Computed density and formation energy for crystals of space group Cm

For 18 crystals of space group Cm we calculated the density and formation energy with PBEsol, using GPAW. The results are collected in the table below.

| crystal | density (g/cm³) | formation energy (eV/atom) |
|---|---|---|
| AlIn6Sb2As5 | 5.5 | -0.1767 |
| Si5Ge7 | 4.1 | 0.0271 |
| AlInS3 | 3.8 | -0.8000 |
| Bi2Sb2P3Br3 | 5.7 | -0.0220 |
| MgGeO3 | 4.4 | -1.9967 |
| Si5Ge3Sn2 | 4.2 | 0.0639 |
| Si5PbC6 | 5.1 | 0.1457 |
| Co2NiRu2Si10 | 5.4 | -0.4647 |
| Si5Sn3 | 4.1 | 0.1120 |
| SiGeSnN4 | 6.2 | -0.2257 |
| ZnGeO3 | 5.7 | -1.4835 |
| Ga5In2Sb5As2 | 5.6 | -0.1359 |
| Ga5InAs6 | 5.3 | -0.2853 |
| Nb3AsP2 | 7.2 | -0.9893 |
| Ge7Sn3Pb2 | 6.2 | 0.1593 |
| CuGe4Te3Se2 | 6.5 | -0.1183 |
| ScNbSiGeTe8 | 6.4 | -0.3827 |
| CoNi4Pt3Si8 | 8.8 | -0.6448 |

Values of the formation energy range from -1.9967 eV/atom for MgGeO3 to 0.1593 eV/atom for Ge7Sn3Pb2. No clear relationship between the formation energy and the density is apparent in this table.